**Minimum direct gaps of crystals that contain selenium**

Calculations with LAK, run in VASP 6.6.1, supply the minimum direct gaps of the 13 crystals that contain selenium in the table. A prior relaxation with HSE06 supplies the crystal structures for these calculations. The calculations play no part in the mean atomic mass, which the formula already gives.

| crystal | minimum direct gap (eV) | mean atomic mass (u) |
|---|---|---|
| Mg5HgSe2S4 (P3m1) | 1.9 | 51 |
| ZnAl4As4Se (R3m) | 2.5 | 55 |
| ZnAlAsSe (R3m) | 2.5 | 62 |
| AlCuSe2 (I-42d) | 1.9 | 62 |
| Al4HgAs4Se (R3m) | 1.9 | 69 |
| AlCdAsSe (R3m) | 2.0 | 73 |
| Ag2SiSe3 (Cmc2_1) | 1.6 | 80 |
| Mg3Hg2Se5 (I-4m2) | 1.2 | 87 |
| MgSn2Pb2Se5 (Imm2) | 0.7 | 107 |
| ZnCd4Te4Se (R3m) | 1.1 | 110 |
| Cd4HgTe4Se (R3m) | 0.5 | 124 |
| Pb7Se2S5 (C2/m) | 1.0 | 126 |
| SnPb4TeSe4 (R3m) | 0.8 | 139 |

The 5 crystals that contain aluminium have a mean minimum direct gap of 2.2 eV, the others one of 1.1 eV. Crystals with a higher mean atomic mass tend to have a smaller minimum direct gap.

One exception involves ZnAlAsSe and Mg5HgSe2S4. Although ZnAlAsSe has the higher mean atomic mass, with 62 u against 51 u, its minimum direct gap of 2.5 eV is larger than that of Mg5HgSe2S4, 1.9 eV. We also find the reverse behaviour for AlCdAsSe and AlCuSe2: the mean atomic mass of AlCdAsSe (73 u) is higher than that of AlCuSe2 (62 u), but the minimum direct gap of AlCdAsSe (2.0 eV) is larger than that of AlCuSe2 (1.9 eV).